**The electron affinity, minimum direct gap and in-plane Young's modulus of single layers**

We calculated the electron affinity, minimum direct gap and in-plane Young's modulus of 8 single layers using revPBE+D3(BJ) as implemented in CP2K. The table below collects the values.

| crystal | electron affinity (eV) | minimum direct gap (eV) | in-plane Young's modulus (N/m) |
|---|---|---|---|
| BSb | 4.165 | 0.363 | 91 |
| BAs | 4.097 | 0.781 | 119 |
| BP | 4.210 | 0.922 | 140 |
| Bi2Te3 | 4.151 | 1.284 | 56 |
| Bi2Se3 | 4.793 | 1.369 | 66 |
| Bi2S3 | 5.125 | 1.509 | 70 |
| InTe | 3.657 | 1.758 | 17 |
| InSe | 3.531 | 2.043 | 23 |

No crystal in the table exceeded the minimum direct gap of InSe, which came to 2.043 eV, and none fell below the 0.363 eV of BSb. Where the minimum direct gap was larger, the in-plane Young's modulus was usually lower. A counterexample came from BP and BSb: with 0.922 eV the minimum direct gap of BP was larger than the 0.363 eV of BSb, but its in-plane Young's modulus of 140 N/m was higher than 91 N/m. The comparison of Bi2S3 with Bi2Te3 turned up a further case. The minimum direct gap of Bi2S3 was larger (1.509 eV versus 1.284 eV), and yet the in-plane Young's modulus of Bi2S3 was higher (70 N/m versus 56 N/m). For the 3 crystals that contain boron, the average minimum direct gap was 0.689 eV. The remaining crystals averaged 1.593 eV.